### Data: formation energy and density of crystals that contain sulfur

The table lists formation energy and density for 15 crystals that contain sulfur, calculated with PET-OMAD-S in UPET 0.3.1.

```
crystal,formation energy (eV/atom),density (g/cm³)
KS (P6_3/mmc),-0.20,1.5
Na2S (P6_3/mmc),-0.99,2.2
K4Li4TeS3 (I4mm),-1.19,2.4
NaLiSc2S4 (P4/mmm),-1.66,2.9
Mg2ZnSe2S (Cmc2_1),-1.09,3.6
Sr4TeS3 (Pm-3m),-2.01,4.1
TiSn3Te2Se2S4 (C2/m),-0.51,5.2
BeCd2Te2S (I-4m2),-0.42,5.4
ZnPbSeS (P3m1),-0.47,5.8
Cu2HgSiTeSeS2 (Cm),-0.28,6.0
La3SeS2 (Immm),-2.00,6.1
HfW2SnS8 (C2/m),-0.75,6.1
Zr2SN (P4/mmm),-1.48,6.5
SnPbTeS (Pmmn),-0.40,7.1
LiPt2S3 (R-3m),-0.63,7.4
```

In this table, density does not follow formation energy in any clear way. Of the crystals listed, LiPt2S3 has the highest density and KS the lowest.